# Aluminium-doped crystals: distance to the site's neighbours, substitution energy and change in volume per atom

For 15 aluminium-doped crystals, the distance to the site's neighbours, substitution energy and change in volume per atom were calculated with PET-OMAD-S using UPET 0.3.1, and the results are given below.

| crystal | crystal structure | defect | mean distance to neighbours (Å) | substitution energy (eV) | change in volume (%) |
|---|---|---|---|---|---|
| SiC | P6_3mc | Al-doped, cell of 32 atoms | 1.971 | 1.516 | 1.011 |
| Si3Ge | P2/m | Al-doped, cell of 32 atoms | 2.426 | 0.476 | 0.871 |
| ZnSiAs2 | I-42d | Al-doped, cell of 32 atoms | 2.427 | −0.250 | 0.727 |
| ZnCdSe2 | P-4m2 | Al-doped, cell of 32 atoms | 2.428 | −0.077 | 0.680 |
| NbZn3 | Cu3Au type | Al-doped, cell of 32 atoms | 2.754 | −0.550 | 0.163 |
| Rh | fcc | Al-doped, cell of 27 atoms | 2.659 | −1.739 | −0.002 |
| Mg3Zn2O5 | C2/m | Al-doped, cell of 30 atoms | 1.976 | −1.812 | −0.040 |
| CaAu2Ge2 | I4/mmm | Al-doped, cell of 25 atoms | 2.504 | −0.384 | −0.178 |
| MoN | P6_3mc | Al-doped, cell of 32 atoms | 2.083 | 0.133 | −0.371 |
| Ni6Pt2Si3Ge | Pm | Al-doped, cell of 24 atoms | 2.559 | −0.386 | −0.658 |
| InP | wurtzite | Al-doped, cell of 48 atoms | 2.395 | −0.652 | −0.930 |
| PtSn2 | fluorite | Al-doped, cell of 24 atoms | 2.671 | −0.459 | −1.577 |
| IrO2 | P4_2/mnm | Al-doped, cell of 24 atoms | 1.915 | −5.395 | −1.683 |
| ScZr2InN4 | R3m | Al-doped, cell of 32 atoms | 2.163 | −2.457 | −2.078 |
| CsGeBr3 | R3m | Al-doped, cell of 35 atoms | 2.530 | −1.050 | −2.792 |

At 1.516 eV, Al-doped SiC showed the highest substitution energy of the table. Al-doped IrO2 showed the lowest substitution energy, at −5.395 eV. As a tendency, the change in volume per atom was larger for crystals with a higher substitution energy. One exception was Al-doped PtSn2: its substitution energy was higher than that of Al-doped Mg3Zn2O5 (−0.459 eV against −1.812 eV), yet its change in volume per atom was smaller (−1.577 % against −0.040 %). Al-doped MoN also departed from the tendency when compared with Al-doped NbZn3. Its substitution energy was higher (0.133 eV against −0.550 eV), but its change in volume per atom was smaller (−0.371 % against 0.163 %). Averaged over the 4 crystals that contain silicon, the substitution energy was 0.339 eV. For the remaining crystals the mean was −1.313 eV.

Only neutral defects were considered, with energies for atoms exchanged with the pure elements.